### A table of elastic constant C11 and maximum zone-centre phonon frequency without LO shift for crystals of four elements

We worked through 8 crystals of four elements in tblite, computing the elastic constant C11 and maximum zone-centre phonon frequency without LO shift of each with GFN1-xTB, and the results went into the table below.

```
crystal      structure  C11 (GPa)  max. phonon at Γ, no LO shift (cm⁻¹)
TiVCN           P4/mmm     367.85                                   588
TaW2MoS8          P3m1     176.23                                   446
WMoSe2S2         P-6m2     166.61                                   436
Al3Ga2As4P         R3m     111.58                                   407
Al2Ga6As7N        P3m1     100.95                                   558
Al2In3As3P2        R3m      92.52                                   394
Ga4SbAs2P        I-42m      86.87                                   301
Al2Ga5SbAs6        R3m      86.27                                   381
```

When we lined up maximum zone-centre phonon frequency without LO shift against elastic constant C11, the crystals with a higher maximum zone-centre phonon frequency without LO shift mostly had a higher elastic constant C11 too, though not in every case. An exception we marked was Al2Ga6As7N. Its maximum zone-centre phonon frequency without LO shift of 558 cm⁻¹ was higher than the 436 cm⁻¹ of WMoSe2S2, but its elastic constant C11 of 100.95 GPa came out lower than the 166.61 GPa of WMoSe2S2. For elastic constant C11, the range ran from 86.27 GPa for Al2Ga5SbAs6 up to 367.85 GPa for TiVCN.